Results for crystals of space group Imm2: bulk modulus and Poisson's ratio

The following table holds 17 crystals of space group Imm2 together with their bulk modulus and Poisson's ratio, all calculated by me with r2SCAN in VASP.

```json
[
  {"crystal": "SiC3", "bulk modulus (GPa)": 288.42, "Poisson's ratio": 0.1352},
  {"crystal": "AlB2As3", "bulk modulus (GPa)": 110.85, "Poisson's ratio": 0.1950},
  {"crystal": "Si3C", "bulk modulus (GPa)": 135.83, "Poisson's ratio": 0.2150},
  {"crystal": "Ga3Sb2As", "bulk modulus (GPa)": 59.43, "Poisson's ratio": 0.2384},
  {"crystal": "AlGa2As2P", "bulk modulus (GPa)": 79.11, "Poisson's ratio": 0.2414},
  {"crystal": "Ga2InAs2P", "bulk modulus (GPa)": 71.35, "Poisson's ratio": 0.2505},
  {"crystal": "Al3AsP2", "bulk modulus (GPa)": 86.07, "Poisson's ratio": 0.2572},
  {"crystal": "Al3SbAsP", "bulk modulus (GPa)": 72.31, "Poisson's ratio": 0.2573},
  {"crystal": "TaNbP2", "bulk modulus (GPa)": 204.26, "Poisson's ratio": 0.2574},
  {"crystal": "Al2InP3", "bulk modulus (GPa)": 83.22, "Poisson's ratio": 0.2678},
  {"crystal": "In3AsP2", "bulk modulus (GPa)": 64.10, "Poisson's ratio": 0.2817},
  {"crystal": "TaNbBi2", "bulk modulus (GPa)": 119.73, "Poisson's ratio": 0.3236},
  {"crystal": "Mg3SeS2", "bulk modulus (GPa)": 56.16, "Poisson's ratio": 0.3376},
  {"crystal": "Cd3SeS2", "bulk modulus (GPa)": 58.82, "Poisson's ratio": 0.3732},
  {"crystal": "CdHg4Se5", "bulk modulus (GPa)": 50.46, "Poisson's ratio": 0.3743},
  {"crystal": "CdHg4S5", "bulk modulus (GPa)": 58.98, "Poisson's ratio": 0.3824},
  {"crystal": "Hg3SeS2", "bulk modulus (GPa)": 56.54, "Poisson's ratio": 0.3860}
]
```

Among these crystals, the bulk modulus of SiC3 is highest, at 288.42 GPa, while that of CdHg4Se5 is lowest, at 50.46 GPa. In most cases, the crystal with the higher bulk modulus has the lower Poisson's ratio.

I note an exception in TaNbBi2 and Ga3Sb2As: TaNbBi2 has the higher bulk modulus (119.73 GPa, against 59.43 GPa for Ga3Sb2As), while its Poisson's ratio of 0.3236 is higher than the 0.2384 of Ga3Sb2As. Likewise, TaNbP2 has a higher bulk modulus than AlGa2As2P (204.26 GPa against 79.11 GPa), but I find its Poisson's ratio to be higher: 0.2574 against 0.2414. For Ga3Sb2As the bulk modulus is 59.43 GPa, for CdHg4S5 it is 58.98 GPa, nearly the same value. The Poisson's ratio, in contrast, is 0.2384 for Ga3Sb2As and 0.3824 for CdHg4S5.